The following data cover 6 point defects in crystals that contain selenium. For each, the table gives the gap between filled and empty levels and defect formation energy, calculated with PBE in VASP.

| crystal | crystal structure | defect | gap between filled and empty levels (eV) | defect formation energy (eV) |
|---|---|---|---|---|
| In2SeS | – | In vacancy (next to 1 In and 3 S), sheet, cell of 35 atoms | 0.00 | 3.235 |
| Zn3Se2S | P6_3mc | Zn vacancy (next to 4 Se), cell of 35 atoms | 0.00 | 3.212 |
| Hg2TeSe | P-4m2 | Hg-on-Se antisite, cell of 32 atoms | 0.00 | 1.565 |
| Cd2TeSe | P-4m2 | Te-on-Se antisite, cell of 32 atoms | 0.47 | 0.346 |
| Zn2TeSe | P3m1 | Te vacancy (site 2 of 3), cell of 35 atoms | 0.68 | 2.698 |
| Ga2SeS | – | S-on-Se antisite, sheet, cell of 48 atoms | 1.77 | -0.137 |

The defect formation energy and the gap between filled and empty levels tend to run in opposite directions here. Where the defect formation energy is higher, the gap between filled and empty levels is mostly smaller. One exception is the Te vacancy in Zn2TeSe. Its defect formation energy is higher than that of the Hg-on-Se antisite in Hg2TeSe (2.698 eV against 1.565 eV), yet its gap between filled and empty levels is larger (0.68 eV against 0.00 eV). Only neutral defects are included. Their energies are given for exchange of atoms with the pure elements.